Results for crystals of three elements, density, formation energy, mean nearest-neighbour distance and effective hole mass

For 10 crystals of three elements, the density, formation energy, mean nearest-neighbour distance and effective hole mass were computed with optPBE-vdW in VASP 6.6.1. The table shows them.

\begin{tabular}{lrrrrr}
\hline
crystal & structure & density (g/cm³) & formation energy (eV/atom) & mean nearest-neighbour distance (Å) & hole mass (mₑ) \\
\hline
Al5InP6 & C222 & 2.8 & -0.6413 & 2.4036 & 0.4 \\
NaAlTe2 & I-42d & 3.7 & -0.7334 & 2.7677 & 0.5 \\
Sc2TeSe2 & R3m & 4.7 & -1.5414 & 2.7626 & 0.4 \\
NbAlO4 & P2\_12\_12 & 4.9 & -3.0211 & 1.9335 & 1.6 \\
ZnBeTe2 & P3m1 & 5.2 & -0.3984 & 2.5289 & 0.3 \\
SiSbTe3 & R-3 & 5.2 & -0.1157 & 2.6330 & 0.6 \\
Hf3SeS5 & R3 & 6.0 & -1.6965 & 2.5736 & 0.8 \\
CaPb3F8 & Pm-3m & 6.7 & -2.9438 & 2.4777 & 2.5 \\
SnPb3O6 & R3 & 8.1 & -1.3716 & 2.1741 & 1.3 \\
W4Te5S3 & Cm & 8.4 & -0.3440 & 2.5644 & 1.8 \\
\hline
\end{tabular}

As a tendency, a higher density goes with a larger effective hole mass. ZnBeTe2 and NaAlTe2 go against this. The density of ZnBeTe2 is higher (5.2 g/cm³ against 3.7 g/cm³), but its effective hole mass is smaller (0.3 mₑ against 0.5 mₑ).